Listed are 9 crystals of space group P3m1 that contain sulfur together with their formation energy, density, mean nearest-neighbour distance and band gap. The numbers come from calculations with r2SCAN, run in VASP 6.6.1.

```
crystal      formation energy (eV/atom)  density (g/cm³)  mean nearest-neighbour distance (Å)  band gap (eV)
Cu2TeS                            -0.15             5.76                                2.331          0.000
CoPd3Te2SeS                       -0.21             8.28                                2.604          0.000
HgPbS2                            -0.30             6.41                                2.636          0.954
HfSi2GeS8                         -0.36             1.88                                2.139          0.000
Zn2Hg2SeS3                        -0.53             6.23                                2.441          0.587
ZnCdHgS3                          -0.62             5.56                                2.442          0.894
Mn4Hg2SeS5                        -0.76             4.94                                2.476          0.302
Zn5Cd3S8                          -0.88             4.41                                2.386          1.705
Ca3SiS                            -0.94             2.10                                2.892          1.075
```

By and large, the formation energy and the band gap move in opposite directions here: where the formation energy is higher, the band gap is usually smaller. The trend does not hold for HgPbS2 compared with Mn4Hg2SeS5. Although HgPbS2 has the higher formation energy, -0.30 eV/atom against -0.76 eV/atom, its band gap of 0.954 eV is larger than the 0.302 eV of Mn4Hg2SeS5. For the 3 entries that contain zinc, the band gap averages 1.062 eV. For all other entries the average is 0.388 eV.